Computed longitudinal speed of sound, shear modulus, elastic constant C44 and density of crystals of four elements

Here are longitudinal speed of sound, shear modulus, elastic constant C44 and density for 16 crystals of four elements. The calculations used PET-MAD-S 1.6 and were carried out in UPET.

```
crystal     structure  longitudinal speed of sound (km/s)  shear modulus (GPa)  C44 (GPa)  density (g/cm³)
CsTiTlCl6        P3m1                                2.29                    6        3.5             3.83
Cs2NaScCl6      Fm-3m                                3.69                   15       12.9             3.14
Li2CdSiS4       I-42m                                5.02                   20       24.3             2.87
Ga2InBi2P        P3m1                                3.35                   22       22.2             6.50
K2ZnCdP2        P-6m2                                4.66                   26       17.5             3.38
Mg2Zn3SeS4      I-4m2                                5.35                   27       34.6             3.51
K2Be2SbAs       P-6m2                                4.81                   28       17.7             3.21
LuYAuOs         F-43m                                3.46                   37       47.0            13.14
Ga2InAsP2       I-4m2                                5.02                   39       50.7             4.73
GaCu2BS4          I-4                                6.01                   47       62.5             4.29
SrCaCu2P2       P-3m1                                5.49                   49       43.6             4.50
TiNbPtRu         P4mm                                4.76                   57       72.2            11.62
HfMoSiC           R3m                                5.84                   92       97.3             9.27
Nb2VCN2        I4/mmm                                7.37                  108       74.4             7.32
Hf3Al2WC2        P3m1                                5.32                  116      127.5            10.72
HfTiNbN3         P3m1                                6.52                  127      174.5             9.35
```

The longitudinal speed of sound ranges from 2.29 km/s for CsTiTlCl6 to 7.37 km/s for Nb2VCN2. Where the longitudinal speed of sound is higher, the shear modulus is usually higher too. Li2CdSiS4 and LuYAuOs run against this tendency. The longitudinal speed of sound of Li2CdSiS4 is higher, at 5.02 km/s against 3.46 km/s. Yet its shear modulus is lower, at 20 GPa against 37 GPa. The mean longitudinal speed of sound is 6.22 km/s for the 3 crystals that contain niobium. For the remaining crystals it is 4.64 km/s. Compare Mg2Zn3SeS4 with Hf3Al2WC2. Their longitudinal speeds of sound nearly match, at 5.35 km/s and 5.32 km/s. Their shear moduli do not, at 27 GPa and 116 GPa.

These calculations do not show whether each crystal can be made. Some of them exist only on paper.